## Table of lattice parameter a and degree of spin polarisation near the Fermi level for crystals of space group P4/mmm

Calculations with WC in SIESTA yield the lattice parameter a and degree of spin polarisation near the Fermi level of the 11 crystals of space group P4/mmm in the table. Only the mean atomic mass is taken directly from the formula.

```
crystal    a (Å)  mean atomic mass (u)  degree of spin polarisation (%)
SrFeO2     3.871                  43.9                             67.8
Al2CoAg    2.871                  55.2                              7.0
NiCu       2.467                  61.1                             60.5
FePd       2.673                  81.1                             60.7
Sr2TaFeO6  3.924                  50.8                             45.4
Mn2Fe3Ni   2.791                  56.0                              3.4
NiCu2Ru    3.542                  71.7                             42.5
Fe3Co2Ni   2.840                  57.3                             71.8
VTeF2      3.781                  54.1                             76.3
Fe3NiPt2   3.117                 102.7                             69.4
CaFeO2     3.814                  32.0                             61.9
```

The degree of spin polarisation near the Fermi level does not follow the lattice parameter a in any clear way here. Nearly equal in lattice parameter a (2.791 Å and 2.840 Å), Mn2Fe3Ni and Fe3Co2Ni differ clearly in degree of spin polarisation near the Fermi level (3.4 % and 71.8 %). At the extremes of degree of spin polarisation near the Fermi level stand VTeF2 with 76.3 % and Mn2Fe3Ni with 3.4 %.